## Table of volume per atom, Debye temperature, bulk modulus and longitudinal speed of sound for crystals that contain cobalt

For 16 crystals that contain cobalt, the volume per atom, Debye temperature, bulk modulus and longitudinal speed of sound below were calculated with EAM using LAMMPS.

```
crystal         structure  volume per atom (Å³)  elastic Debye temperature (K)  bulk modulus (GPa)  longitudinal speed of sound (km/s)
CoNi2Cu              P2/m                  11.2                         433.71               168.4                                5.50
Fe3Co4Ni5            Pmm2                  11.2                         398.37               160.0                                5.29
Fe4CoNi5           P4/mmm                  11.3                         389.32               146.9                                5.14
Fe2Co2Ni3Pt          Pmm2                  11.4                         339.37               173.5                                4.77
CoNiCu2              P3m1                  11.5                         384.92               142.1                                5.01
Fe6CoNi              Amm2                  11.6                         429.50               168.3                                5.67
Co5NiPd                Cm                  11.8                         359.88               171.6                                5.14
Fe3Co3Ni3PdPt2         Pm                  11.9                         300.18               173.9                                4.50
AlFeCo2           Heusler                  12.2                         448.36               173.4                                6.16
Co3Ni2Ag            P-3m1                  12.3                         330.26               141.4                                4.75
Co4Ag                  C2                  12.5                         326.50               162.0                                4.95
Fe2CoNiPd2           Amm2                  12.7                         329.85               160.6                                4.86
CoNiPt2              P2/m                  12.8                         279.32               222.0                                4.30
Co3Pd2               C2/m                  12.8                         339.21               186.4                                5.09
Co2Ni2Pd3Pt          Amm2                  13.0                         315.50               185.6                                4.69
CoCuAg               P3m1                  13.7                         285.71               133.6                                4.46
```

A higher Debye temperature tends to go with a higher longitudinal speed of sound. The tendency fails for Fe2Co2Ni3Pt compared with Co4Ag: Debye temperature 339.37 K against 326.50 K, yet longitudinal speed of sound 4.77 km/s against 4.95 km/s, so its longitudinal speed of sound is lower despite its higher Debye temperature. AlFeCo2 has the highest Debye temperature in the table (448.36 K), CoNiPt2 the lowest Debye temperature (279.32 K). The Debye temperature averages 308.59 K among the 4 crystals that contain platinum and 371.30 K among the others.

These calculations say nothing about whether every crystal listed can be made. Some of them exist only on paper.